# Maximum shift of a host atom, outward shift of the neighbours and maximum gap near the Fermi level of potassium vacancies

Below are maximum shift of a host atom, outward shift of the neighbours and maximum gap near the Fermi level of 14 potassium vacancies. All values were calculated in VASP 6.6.1 with r2SCAN.

```json
[
  {"crystal": "KMgBi", "crystal structure": "P4/nmm", "defect": "K vacancy, cell of 23 atoms", "max. shift of a host atom (Å)": 0.12, "mean outward shift of neighbours (Å)": -0.025, "max. gap near the Fermi level (eV)": 1.031},
  {"crystal": "K3TaO8", "crystal structure": "I-42m", "defect": "K vacancy (4-fold site), cell of 23 atoms", "max. shift of a host atom (Å)": 0.10, "mean outward shift of neighbours (Å)": 0.014, "max. gap near the Fermi level (eV)": 3.814},
  {"crystal": "KSnP", "crystal structure": "P6_3mc", "defect": "K vacancy, cell of 23 atoms", "max. shift of a host atom (Å)": 0.06, "mean outward shift of neighbours (Å)": 0.027, "max. gap near the Fermi level (eV)": 1.191},
  {"crystal": "KNbO3", "crystal structure": "Amm2", "defect": "K vacancy, cell of 29 atoms", "max. shift of a host atom (Å)": 0.05, "mean outward shift of neighbours (Å)": 0.028, "max. gap near the Fermi level (eV)": 2.515},
  {"crystal": "K2GeF6", "crystal structure": "P-3m1", "defect": "K vacancy, cell of 26 atoms", "max. shift of a host atom (Å)": 0.14, "mean outward shift of neighbours (Å)": 0.041, "max. gap near the Fermi level (eV)": 7.194},
  {"crystal": "K2PdCl4", "crystal structure": "P4/mmm", "defect": "K vacancy, cell of 27 atoms", "max. shift of a host atom (Å)": 0.15, "mean outward shift of neighbours (Å)": 0.059, "max. gap near the Fermi level (eV)": 1.748},
  {"crystal": "KNiF3", "crystal structure": "cubic perovskite", "defect": "K vacancy, cell of 39 atoms", "max. shift of a host atom (Å)": 0.07, "mean outward shift of neighbours (Å)": 0.065, "max. gap near the Fermi level (eV)": 2.966},
  {"crystal": "KMgF3", "crystal structure": "cubic perovskite", "defect": "K vacancy, cell of 39 atoms", "max. shift of a host atom (Å)": 0.07, "mean outward shift of neighbours (Å)": 0.069, "max. gap near the Fermi level (eV)": 8.313},
  {"crystal": "K2NaAlF6", "crystal structure": "Fm-3m", "defect": "K vacancy, cell of 39 atoms", "max. shift of a host atom (Å)": 0.11, "mean outward shift of neighbours (Å)": 0.092, "max. gap near the Fermi level (eV)": 8.274},
  {"crystal": "KBr", "crystal structure": "CsCl type", "defect": "K vacancy, cell of 31 atoms", "max. shift of a host atom (Å)": 0.22, "mean outward shift of neighbours (Å)": 0.109, "max. gap near the Fermi level (eV)": 4.830},
  {"crystal": "CsK3IBr3", "crystal structure": "Pm-3m", "defect": "K vacancy, cell of 31 atoms", "max. shift of a host atom (Å)": 0.28, "mean outward shift of neighbours (Å)": 0.182, "max. gap near the Fermi level (eV)": 4.827},
  {"crystal": "KH", "crystal structure": "rock salt", "defect": "K vacancy, cell of 31 atoms", "max. shift of a host atom (Å)": 0.19, "mean outward shift of neighbours (Å)": 0.186, "max. gap near the Fermi level (eV)": 3.890},
  {"crystal": "K4ICl3", "crystal structure": "Pm-3m", "defect": "K vacancy (next to 6 Cl), cell of 31 atoms", "max. shift of a host atom (Å)": 0.20, "mean outward shift of neighbours (Å)": 0.201, "max. gap near the Fermi level (eV)": 5.496},
  {"crystal": "KCSN", "crystal structure": "Pbcm", "defect": "K vacancy, cell of 31 atoms", "max. shift of a host atom (Å)": 0.28, "mean outward shift of neighbours (Å)": 0.226, "max. gap near the Fermi level (eV)": 4.344}
]
```

On the whole, the outward shift of the neighbours is larger where the maximum shift of a host atom is larger. Compared with the K vacancy in KNiF3, the K vacancy in KMgBi has the larger maximum shift of a host atom (0.12 Å against 0.07 Å), yet its outward shift of the neighbours of -0.025 Å is smaller than the 0.065 Å of the K vacancy in KNiF3. The outward shift of the neighbours is largest for the K vacancy in KCSN (0.226 Å) and smallest for the K vacancy in KMgBi (-0.025 Å).